### Calculated outward shift of the neighbours, defect formation energy, maximum shift of a host atom and density of states near the Fermi level for hafnium vacancies

The table below lists the outward shift of the neighbours, defect formation energy, maximum shift of a host atom and density of states near the Fermi level of 9 hafnium vacancies, all calculated with PBE in VASP.

| crystal | crystal structure | defect | mean outward shift of neighbours (Å) | defect formation energy (eV) | max. shift of a host atom (Å) | DOS within 0.4 eV of the Fermi level (states/eV per atom) |
|---|---|---|---|---|---|---|
| Hf | hcp | Hf vacancy, cell of 35 atoms | -0.01 | 2.2 | 0.032 | 0.934 |
| HfIr3 | Cu3Au type | Hf vacancy, cell of 31 atoms | -0.08 | 6.2 | 0.080 | 0.874 |
| Hf2Ge | I4/mcm | Hf vacancy, −2% biaxial strain in the (001) plane, cell of 23 atoms | -0.01 | 2.8 | 0.235 | 0.678 |
| BaHfAl4 | R3m | Hf vacancy, +1% biaxial strain in the (111) plane, cell of 23 atoms | 0.05 | -0.1 | 0.377 | 0.626 |
| HfTiN | Pmn2_1 | Hf vacancy, cell of 23 atoms | 0.04 | 3.5 | 0.134 | 0.618 |
| Hf3Ti2NbN6 | Amm2 | Hf vacancy (site 3 of 3), cell of 23 atoms | 0.07 | 3.4 | 0.122 | 0.298 |
| ZrHf4NbN6 | P3m1 | Hf vacancy (site 4 of 4), cell of 35 atoms | 0.10 | 2.3 | 0.213 | 0.274 |
| ZrHfN2 | P-6m2 | Hf vacancy, cell of 35 atoms | 0.11 | 3.7 | 0.119 | 0.272 |
| Hf3CN2 | P-3m1 | Hf vacancy (next to 6 N), cell of 23 atoms | 0.11 | 2.6 | 0.113 | 0.169 |

The Hf vacancy in Hf has the highest density of states near the Fermi level in the table at 0.934 states/eV per atom, and the Hf vacancy in Hf3CN2 the lowest at 0.169 states/eV per atom. As a rule, though with exceptions, the density of states near the Fermi level is lower where the outward shift of the neighbours is larger. This does not hold for the Hf vacancy in Hf and the Hf vacancy in HfIr3, though: the outward shift of the neighbours of the Hf vacancy in Hf is larger (-0.01 Å compared with -0.08 Å), yet its density of states near the Fermi level is higher than that of the Hf vacancy in HfIr3 (0.934 states/eV per atom compared with 0.874 states/eV per atom). Averaged over the 5 crystals that contain nitrogen, the density of states near the Fermi level is 0.326 states/eV per atom. For the rest it is 0.778 states/eV per atom. For the defect energies, atoms are exchanged with the pure elements, and the defects carry no charge.